A table of substitution energy and gap between filled and empty levels for germanium-doped crystals

Here, 7 germanium-doped crystals are listed with their substitution energy and gap between filled and empty levels. Each value was computed with SG4 in VASP.

| crystal | crystal structure | defect | substitution energy (eV) | gap between filled and empty levels (eV) |
|---|---|---|---|---|
| ZrSiO4 | I4_1/amd | Ge-doped, cell of 36 atoms | 3.665 | 4.7 |
| SrSiO3 | cubic perovskite | Ge-doped, cell of 40 atoms | 2.816 | 2.3 |
| ScSiSe3 | – | Ge-doped, sheet, cell of 40 atoms | 0.473 | 1.1 |
| ZnCuAgSiTe4 | I-4 | Ge-doped, cell of 32 atoms | 0.014 | 0.0 |
| Ca3SnO | Pm-3m | Ge-doped, cell of 40 atoms | 0.438 | 0.0 |
| CdCu2SiS4 | Pmn2_1 | Ge-doped, cell of 32 atoms | 0.902 | 0.9 |
| SrSnO3 | Imma | Ge-doped, cell of 30 atoms | 0.225 | 1.7 |

Of all crystals in the table, Ge-doped ZrSiO4 has the highest substitution energy, at 3.665 eV. Ge-doped ZnCuAgSiTe4 has the lowest substitution energy, at 0.014 eV. Most crystals with a larger gap between filled and empty levels also show a higher substitution energy. This does not have to hold for every pair. Comparing Ge-doped SrSnO3 and Ge-doped CdCu2SiS4 shows an exception. The gap between filled and empty levels is larger for Ge-doped SrSnO3 (1.7 eV) than for Ge-doped CdCu2SiS4 (0.9 eV). The substitution energy, however, is lower for Ge-doped SrSnO3 (0.225 eV) than for Ge-doped CdCu2SiS4 (0.902 eV). I split the table into two groups. The 4 crystals that contain oxygen have a mean substitution energy of 1.786 eV. For the rest, the mean is 0.463 eV. The defects are neutral. Their energies are for atoms exchanged with the pure elements.